The table lists the minimum direct gaps of 8 crystals that contain lithium, calculated with HSE06@PBE in GPAW. Before these calculations, each structure was relaxed with PBE. The formula, not the calculation, gives the mean atomic mass.

```
crystal,mean atomic mass (u),minimum direct gap (eV)
NaLiSiH6 (F-43m),7.12,2.9
Li6BrF5 (P2/m),18.04,4.2
Li6MoO6 (R-3),17.97,4.3
Li3AgBrCl3 (I4mm),39.37,4.8
LiTaO3 (R-3c),47.18,5.1
CsLiH4SO5 (Cm),21.33,6.2
LiMgF3 (Cmcm),17.65,9.3
LiF (wurtzite),12.97,9.7
```

The largest minimum direct gap belongs to LiF (9.7 eV), the smallest minimum direct gap to NaLiSiH6 (2.9 eV). No clear link between minimum direct gap and mean atomic mass appears here.